# Table of density and density of states near the Fermi level for crystals of two elements

Scope: 16 crystals of two elements. Quantities: density and density of states near the Fermi level. Method: MS1, run in VASP.

```
crystal  structure  density (g/cm³)  DOS within 0.2 eV of the Fermi level (states/eV per atom)
Au2Pt         Immm            20.23                                                      0.415
IrMo          Pmma            16.49                                                      0.650
TaC      rock salt            14.53                                                      0.300
PtMo3        Pm-3n            13.08                                                      1.014
TaGe     rock salt            12.06                                                      0.605
CuPd     CsCl type            10.86                                                      1.023
TaAl          Cmmm            10.52                                                      0.348
Cu2Rh         Immm            10.42                                                      1.038
GaPd     CsCl type            10.16                                                      0.333
In2Ru         Fddd            10.09                                                      0.121
CoNi          R-3m             9.34                                                      0.988
Cu2Sn       P4/nmm             8.87                                                      0.304
MnCo     CsCl type             8.30                                                      0.692
MoP      rock salt             7.04                                                      1.196
RuO2        rutile             6.99                                                      0.433
ZrAs     NiAs type             6.63                                                      0.537
```

The density does not follow the density of states near the Fermi level in any clear way here. For the 3 crystals that contain molybdenum, the mean density of states near the Fermi level is 0.953 states/eV per atom, compared with 0.549 states/eV per atom for the others.